## Results for crystals that contain iron: formation energies

The table lists the formation energies of 8 crystals that contain iron, calculated with RPA@r2SCAN in VASP. Before these calculations, we relax all crystal structures with r2SCAN. The formula alone fixes the mean atomic mass, so this column is not a calculated result.

| crystal | mean atomic mass (u) | formation energy (eV/atom) |
|---|---|---|
| V2FeW (Heusler) | 85.4 | -0.055 |
| FeRuSi4 (P4/mmm) | 44.9 | -0.261 |
| CaFeAsF (P4/nmm) | 47.5 | -1.901 |
| Mg3FeO4 (Pm-3m) | 24.1 | -2.606 |
| Mn3Fe (Cu3Au type) | 55.2 | 0.098 |
| Nb2Fe3Mo (R-3m) | 74.9 | -0.017 |
| FeSi2 (P4/mmm) | 37.3 | -0.237 |
| V2CrFe (Heusler) | 52.4 | -0.138 |

- Where the mean atomic mass is higher, the formation energy is mostly higher too.
- V2FeW departs from this tendency: its mean atomic mass is higher than that of Mn3Fe (85.4 u against 55.2 u), yet its formation energy is lower (-0.055 eV/atom against 0.098 eV/atom).
- The formation energy ranges from -2.606 eV/atom for Mg3FeO4 to 0.098 eV/atom for Mn3Fe.